This page collects 7 crystals of space group P-3m1 that contain sulfur together with their net spin moments per atom, which we calculated with LDA using VASP. The crystal structures used here had been relaxed beforehand with PBE+D3(BJ). The mean atomic mass is included for reference and is fixed by the formula, not by any calculation.

```
crystal    mean atomic mass (u)  net moment per atom (μB)
VSn3Se4S4                    71                      0.09
Nb3VSe4S4                    64                      0.03
ZrHf2VS8                     63                      0.09
V2Se3S                       62                      0.22
VSn2S6                       53                      0.11
VSnS4                        50                      0.17
ZrVS4                        45                      0.17
```

- Of all the crystals in the table, V2Se3S has the largest net spin moment per atom at 0.22 μB, while Nb3VSe4S4 has the smallest at 0.03 μB.
- Sorting the table by mean atomic mass shows the net spin moment per atom mostly falling, so crystals with a higher mean atomic mass usually have a smaller net spin moment per atom.
- The tendency does not hold for V2Se3S and VSnS4. Although the mean atomic mass of V2Se3S is higher (62 u against 50 u), its net spin moment per atom is larger than that of VSnS4 (0.22 μB against 0.17 μB).
- A similar mean atomic mass does not guarantee a similar net spin moment per atom, as ZrHf2VS8 and V2Se3S show. Their mean atomic mass values are 63 u and 62 u, but their net spin moment per atom values are 0.09 μB and 0.22 μB.

Calculations of this kind do not tell us whether all of these crystals can actually be made, and some of them exist only on paper.